## Screening of crystals that contain arsenic: formation energy and maximum atomic spin moment

Listed below are the formation energy and maximum atomic spin moment of 8 crystals that contain arsenic, as obtained from calculations at the PBE+U level with VASP 6.6.1. The mean atomic mass is determined by the formula of each crystal and is therefore independent of the calculations.

```
crystal              mean atomic mass (u)  formation energy (eV/atom)  max. spin moment of an atom (μB)
LiCrAs2O7 (C2)                       29.2                      −1.974                               2.9
NaNiAs3O9 (P-6c2)                    32.2                      −1.660                               1.8
MnZn2As2O9 (I4cm)                    34.3                      −1.623                               3.6
Ni3As2O8 (Cmce)                      34.9                      −1.539                               1.8
CoSnAs6O18 (P1)                      35.2                      −1.613                               2.8
Sr2FeAs2O8 (C2/m)                    39.1                      −2.367                               3.8
GdPt3Ru3As4 (P-6m2)                 122.3                      −0.395                               6.9
GdAuSbAs (P4/nmm)                   137.7                      −0.683                               6.9
```

For most pairs of crystals in the table, the one with the higher mean atomic mass also has the larger maximum atomic spin moment. Ni3As2O8 and LiCrAs2O7 go against this tendency. Ni3As2O8 has the higher mean atomic mass of the two (34.9 u against 29.2 u). Yet its maximum atomic spin moment is smaller: 1.8 μB against 2.9 μB.